**Rhodium-doped crystals that contain oxygen and their calculated change in volume per atom and gap between filled and empty levels**

The table lists the change in volume per atom and gap between filled and empty levels of 10 rhodium-doped crystals that contain oxygen. All values were calculated with PBEsol in the unnamed plane-wave code.

```
crystal    crystal structure                      defect  change in volume (%)  gap between filled and empty levels (eV)
BiFeO3                   R3c  Rh-doped, cell of 40 atoms                 -1.81                                      0.69
BaTiO3                   R3m  Rh-doped, cell of 35 atoms                 -1.43                                      0.00
SrTiO3                I4/mcm  Rh-doped, cell of 40 atoms                 -1.15                                      0.38
ZrO2                  P2_1/c  Rh-doped, cell of 24 atoms                 -0.70                                      0.05
TiO2                P4_2/mnm  Rh-doped, cell of 48 atoms                  0.10                                      0.00
Ga2O3                   C2/m  Rh-doped, cell of 30 atoms                  0.60                                      0.94
LiNbO3                   R3c  Rh-doped, cell of 70 atoms                  0.62                                      0.71
GeO2                P4_2/mnm  Rh-doped, cell of 48 atoms                  0.70                                      0.09
NiO                     R-3m  Rh-doped, cell of 28 atoms                  1.62                                      0.00
LiLa2FeO6                R-3  Rh-doped, cell of 40 atoms                  1.65                                      0.00
```

The gap between filled and empty levels does not follow the change in volume per atom in any clear way here.